Table of change in volume per atom, distance to the site's neighbours and density of states near the Fermi level for point defects in crystals that contain germanium

This exercise uses 6 point defects in crystals that contain germanium. Their change in volume per atom, distance to the site's neighbours and density of states near the Fermi level come from calculations with GFN1-xTB in tblite 0.8.0.

```
crystal     crystal structure                      defect  change in volume (%)  mean distance to neighbours (Å)  DOS within 0.4 eV of the Fermi level (states/eV per atom)
Si4GeSnC4                P3m1   P-doped, cell of 30 atoms                   3.4                           2.2813                                                        0.1
Ge7Sn                    Pmm2  Ga-doped, cell of 32 atoms                  -0.3                           2.5402                                                        0.1
Si5Ge2SnC2                R3m                       25% B                   1.5                           2.1355                                                        0.2
Si4Ge3C                 P-43m  Mg-doped, cell of 32 atoms                   0.3                           2.1961                                                        0.3
Ge                    diamond                    12.5% Al                   2.4                           2.5192                                                        0.4
GeC                 rock salt   B-doped, cell of 32 atoms                   1.3                           2.2798                                                        0.4
```

Compare the density of states near the Fermi level with the distance to the site's neighbours. No clear pattern appears. The distance to the site's neighbours ranges from 2.1355 Å for Si5Ge2SnC2 with 25% B to 2.5402 Å for Ga-doped Ge7Sn. Now group the crystals. Those that contain silicon number 3. Their distance to the site's neighbours averages 2.2043 Å, against 2.4464 Å for the others.